## Calculated formation energy, band gap and volume per atom for a set of crystals of space group Amm2 that contain zinc

Below are 8 crystals of space group Amm2 that contain zinc with their formation energy, band gap and volume per atom. The values were calculated with r2SCAN, using GPAW.

```
crystal      formation energy (eV/atom)  band gap (eV)  volume per atom (Å³)
Zn9Cd                              0.05           0.00                14.963
Ta3Nb3Zn4                          0.04           0.00                16.403
Zn3Ag5                            −0.01           0.00                16.065
La2Zn6Ge2Sn                       −0.47           0.00                20.064
ZnCd3Te3Se                        −0.61           1.10                31.640
ZnCd3TeSe3                        −0.71           1.07                28.584
SrCa3Zn2As4                       −1.00           0.63                29.169
CaZn3O4                           −1.90           1.64                13.595
```

On the whole, the formation energy is lower where the band gap is larger. Compare ZnCd3Te3Se with SrCa3Zn2As4: band gap 1.10 eV against 0.63 eV, formation energy −0.61 eV/atom against −1.00 eV/atom. The band gap of ZnCd3Te3Se is larger, and still its formation energy is higher.